All values in the table were calculated with revPBE in SIESTA and give the volume per atom and effective hole mass of 7 crystals of space group Cm. Volumes from revPBE are typically slightly larger than measured ones, which makes the densities slightly too low. Calculations of this kind do not establish that each of these crystals can be prepared, and some are purely hypothetical.

| crystal | volume per atom (Å³) | hole mass (mₑ) |
|---|---|---|
| AlGa5As6 | 24.675 | 0.07 |
| AlGaIn4N6 | 14.757 | 0.15 |
| Zn3Cd2Te3Se2 | 30.199 | 0.19 |
| AlGa5P6 | 21.572 | 0.27 |
| AlGa5N6 | 11.864 | 0.43 |
| AlGaO3 | 10.507 | 3.93 |
| Sc2GaInO6 | 13.476 | 4.45 |

In general, the effective hole mass is smaller for crystals whose volume per atom is larger. Against this tendency, Zn3Cd2Te3Se2 has a larger volume per atom than AlGa5As6 (30.199 Å³ and 24.675 Å³) and still a larger effective hole mass (0.19 mₑ and 0.07 mₑ).

The effective hole mass is largest for Sc2GaInO6 (4.45 mₑ) and smallest for AlGa5As6 (0.07 mₑ). Going down the group in AlGa5N6 0.43 mₑ, AlGa5P6 0.27 mₑ, AlGa5As6 0.07 mₑ, with only one element replaced, the effective hole mass decreases throughout.